I calculated minimum direct gap, electron affinity and ionisation energy for 15 films that contain oxygen with r2SCAN+rVV10, using VASP. The results are collected in the table below. I took the crystal structures from a previous relaxation with r2SCAN.

| crystal | crystal structure | film | minimum direct gap (eV) | electron affinity (eV) | ionisation energy (eV) |
|---|---|---|---|---|---|
| CsClO3(11-20) | R3m | 6.3 Å | 6.00 | 0.6 | 6.61 |
| KClO3(010) | P2_1/m | 11.2 Å | 5.73 | 1.3 | 7.02 |
| CsReO4(001) | I4_1/amd | 14.7 Å | 4.53 | 3.2 | 7.69 |
| LaOF(0001) | R-3m | 13.4 Å | 4.45 | 1.4 | 5.83 |
| Sc2HfGeO7(010) | Cm | 8.8 Å | 4.45 | 2.6 | 7.02 |
| Ga2O3(0001) | R-3c | 9.0 Å | 3.52 | 3.6 | 7.06 |
| ScNbO4(001) | P2/c | 10.1 Å | 3.46 | 3.6 | 7.03 |
| MgZnO2(11-20) | P3m1 | 4.9 Å | 2.68 | 3.2 | 5.84 |
| TiGeO4(001) | P2_1/c | 9.8 Å | 2.40 | 4.7 | 7.13 |
| Ta2O5(010) | Pmmn | 19.5 Å | 2.38 | 4.4 | 5.87 |
| ThSeO(100) | P4/nmm | 6.0 Å | 2.36 | 2.6 | 4.95 |
| Bi2SeO2(101) | I4/mmm | 3.7 Å | 2.24 | 3.3 | 5.26 |
| HfMoN2O2(001) | C2/m | 13.0 Å | 1.57 | 5.8 | 7.32 |
| ZrGeO4(010) | Cmmm | 10.0 Å | 1.24 | 6.0 | 7.20 |
| MoO2(001) | Fd-3m | 8.1 Å | 0.25 | 4.2 | 4.41 |

On the whole, a larger minimum direct gap goes with a smaller electron affinity in this table. Ga2O3(0001) and ThSeO(100) are an exception. Ga2O3(0001) has the larger minimum direct gap (3.52 eV against 2.36 eV). Yet its electron affinity is larger, at 3.6 eV against 2.6 eV. Likewise, TiGeO4(001) does not follow the tendency when compared with Bi2SeO2(101). With 2.40 eV it has the larger minimum direct gap (against 2.24 eV for Bi2SeO2(101)), while its electron affinity is larger than that of Bi2SeO2(101), at 4.7 eV versus 3.3 eV. Of all the crystals, CsClO3(11-20) has the largest minimum direct gap, at 6.00 eV, and MoO2(001) has the smallest, at 0.25 eV.